The table lists 11 films with (11-20) faces. For each one it gives the electron affinity, ionisation energy and band gap. All values were calculated with HSE06@PBE in GPAW. The crystal structures were relaxed beforehand with a different method, PBEsol.

| crystal | crystal structure | film | electron affinity (eV) | ionisation energy (eV) | band gap (eV) |
|---|---|---|---|---|---|
| BN(11-20) | wurtzite | 7.6 Å | 2.07 | 7.53 | 5.5 |
| AlGaInAs3(11-20) | P3m1 | 8.2 Å | 3.76 | 5.47 | 1.7 |
| AlN(11-20) | P6_3/mmc | 6.6 Å | 2.50 | 5.72 | 3.2 |
| Pb3TeSeS(11-20) | P3m1 | 8.7 Å | 3.48 | 5.09 | 1.6 |
| In3AsP2(11-20) | P3m1 | 8.4 Å | 3.75 | 5.49 | 1.7 |
| ZnCdHgS3(11-20) | P3m1 | 4.0 Å | 3.67 | 6.58 | 2.9 |
| Pb2TeS(11-20) | P3m1 | 6.5 Å | 3.96 | 4.90 | 0.9 |
| BeO(11-20) | wurtzite | 8.1 Å | 1.06 | 8.67 | 7.6 |
| LaYO3(11-20) | P3m1 | 5.7 Å | 1.14 | 5.02 | 3.9 |
| GaAlAs2(11-20) | R3m | 10.1 Å | 4.14 | 5.49 | 1.4 |
| Al2InAsP2(11-20) | P3m1 | 6.0 Å | 4.70 | 5.81 | 1.1 |

Sort the crystals by electron affinity, and the band gap mostly falls as you go. Not every crystal fits. AlGaInAs3(11-20) has a larger electron affinity than Pb3TeSeS(11-20), 3.76 eV against 3.48 eV. Yet its band gap is larger, 1.7 eV against 1.6 eV. Split the table in two. The 4 crystals that contain arsenic average 4.09 eV in electron affinity, the rest 2.55 eV. The electron affinity ranges from 1.06 eV for BeO(11-20) up to 4.70 eV for Al2InAsP2(11-20).